Unnamed-code calculations with PBEsol gave the effective electron mass, minimum direct gap and volume per atom of the 12 crystals of space group Pm in the table. The mean atomic mass follows directly from each formula and is not an output of the calculations.

| crystal | electron mass (mₑ) | minimum direct gap (eV) | volume per atom (Å³) | mean atomic mass (u) |
|---|---|---|---|---|
| Zr2HfSiO8 | 0.696 | 2.8 | 11.4 | 43 |
| Au2SeC2SN2 | 1.213 | 2.2 | 23.5 | 70 |
| ZrHfTi2S8 | 0.394 | 0.4 | 18.2 | 52 |
| TiSi4GeN8 | 1.399 | 2.2 | 11.3 | 25 |
| Hf3Ge3N8 | 0.412 | 1.7 | 14.4 | 62 |
| BaCaZr2O6 | 0.582 | 3.4 | 14.4 | 46 |
| ZrHfSi4N8 | 0.746 | 2.2 | 12.2 | 35 |
| Ta3VS10 | 1.575 | 0.8 | 26.4 | 65 |
| Ga7BP8 | 0.259 | 0.9 | 18.8 | 47 |
| Al7GaP8 | 0.327 | 1.7 | 20.4 | 32 |
| Si5GeN8 | 0.467 | 4.1 | 10.8 | 23 |
| Al2GaInN4 | 0.195 | 1.6 | 11.8 | 37 |

The volume per atom ranges from 10.8 Å³ for Si5GeN8 to 26.4 Å³ for Ta3VS10. On the whole, the volume per atom is larger for crystals whose mean atomic mass is higher. Not every pair fits. Although the mean atomic mass of Hf3Ge3N8 is higher than that of Al7GaP8 (62 u, 32 u), its volume per atom, 14.4 Å³, is smaller than the 20.4 Å³ of Al7GaP8. Mean volume per atom: 22.7 Å³ for the 3 crystals that contain sulfur, 13.9 Å³ for the remaining ones.